**Formation energy and mean nearest-neighbour distance of crystals of space group Cmmm from calculation**

The table below collects the calculated formation energy and mean nearest-neighbour distance of 10 crystals of space group Cmmm, obtained with r2SCAN in VASP.

```
crystal      formation energy (eV/atom)  mean nearest-neighbour distance (Å)
InAsO4                            -1.48                                1.877
ZrTi2NbB8                         -1.00                                1.978
LaTaO4                            -3.30                                2.053
MgBi2O6                           -1.37                                2.074
Ti4CN                             -1.14                                2.091
CaZr2PbO6                         -3.15                                2.188
TaNbAl10Pt4                       -0.67                                2.606
MoSiGe                            -0.25                                2.619
Rb2Pt3Se2S2                       -0.83                                2.690
Ti4Al3In                          -0.39                                2.803
```

A higher formation energy is, for the most part, accompanied by a larger mean nearest-neighbour distance. One exception is ZrTi2NbB8: its formation energy is higher than that of CaZr2PbO6 (-1.00 eV/atom against -3.15 eV/atom), yet its mean nearest-neighbour distance, 1.978 Å, is smaller than that of CaZr2PbO6, 2.188 Å.